Computed values of band gaps for crystals that contain oxygen

We start with 11 crystals that contain oxygen. Their band gaps were calculated with rev-vdW-DF2 in Quantum ESPRESSO, and the table shows the results. The structures themselves come from an earlier relaxation with PBE, not from the method used for the properties. The mean atomic mass was not obtained from the calculations but simply worked out from each formula.

```
crystal             mean atomic mass (u)  band gap (eV)
Ba2TiTaO6 (P4/mmm)                 59.95          0.000
TiO (C2/m)                         31.93          0.000
AlGaCu2O4 (P-3m1)                  35.97          1.202
ScTaO4 (P2_1)                      48.32          3.171
KZr2BiO6 (Pmm2)                    52.65          3.234
ZrHfO4 (Cmmm)                      55.62          3.574
LuScO3 (P3m1)                      53.58          3.626
Sr2TaAlO6 (Fm-3m)                  47.92          3.627
BaSrHf2O6 (P4/mmm)                 67.79          3.701
ZrHfO4 (Pmmn)                      55.62          4.195
Si2GeO6 (C2)                       24.98          4.466
```

The 3 crystals that contain hafnium have a mean band gap of 3.823 eV, while the rest average 2.416 eV. We looked for a connection between band gap and mean atomic mass in these data but found none that is clear.